## Computed electron affinity, ionisation energy and minimum direct gap of sheets that contain nitrogen

The table gives electron affinity, ionisation energy and minimum direct gap of 8 sheets that contain nitrogen. These are calculated values, obtained with HSE06@PBE in GPAW. The crystal structures were relaxed beforehand with rev-vdW-DF2.

| crystal | form | electron affinity (eV) | ionisation energy (eV) | minimum direct gap (eV) |
|---|---|---|---|---|
| Ge2IN | single layer | 4.1 | 5.4 | 1.476 |
| AsN | 2 layers | 3.1 | 5.5 | 2.653 |
| Ge2BrN | 2 layers | 4.1 | 5.5 | 1.616 |
| Ge2NCl | 2 layers | 4.4 | 5.7 | 1.625 |
| InB2N3 | single layer | 1.7 | 6.1 | 4.331 |
| BN | turned 180°, B over N | 0.9 | 6.7 | 6.108 |
| LiH2NO3 | 2 layers | 2.5 | 6.9 | 4.496 |
| MoSiH4N2 | 2 layers | 4.0 | 6.9 | 3.212 |

Crystals with a larger electron affinity mostly have a smaller minimum direct gap. Ge2NCl and Ge2IN do not fit. With 4.4 eV against 4.1 eV, Ge2NCl has the larger electron affinity. Its minimum direct gap, 1.625 eV, is nonetheless larger than that of Ge2IN, 1.476 eV. Grouped by whether they contain germanium: mean minimum direct gap is 1.572 eV for the 3 that do and 4.160 eV for those that do not.